# Calculated elastic constant C33, elastic constant C11, mean nearest-neighbour distance and elastic constant C13 for crystals of space group R-3

The values in the following table are the elastic constant C33, elastic constant C11, mean nearest-neighbour distance and elastic constant C13 of 8 crystals of space group R-3. I obtained them from PBEsol calculations carried out in CP2K.

```
crystal,C33 (GPa),C11 (GPa),mean nearest-neighbour distance (Å),C13 (GPa)
PdSnBr6,47.34,39.59,2.562,21
AlGaSe3,122.52,123.49,2.527,42
AlGaS3,166.29,166.61,2.378,54
CaSnO3,163.90,226.76,2.130,69
CdSnO3,161.21,241.90,2.115,84
Al3InO6,287.47,355.30,1.897,72
Al3GaO6,299.65,407.43,1.872,76
CaHgC2O6,80.27,137.73,1.513,65
```

A higher elastic constant C13 mostly goes with a smaller mean nearest-neighbour distance in this table. CdSnO3 has a higher elastic constant C13 than CaHgC2O6 (84 GPa against 65 GPa), yet its mean nearest-neighbour distance is larger: 2.115 Å against 1.513 Å. Of the crystals listed, PdSnBr6 has the largest mean nearest-neighbour distance, 2.562 Å, and CaHgC2O6 the smallest, 1.513 Å.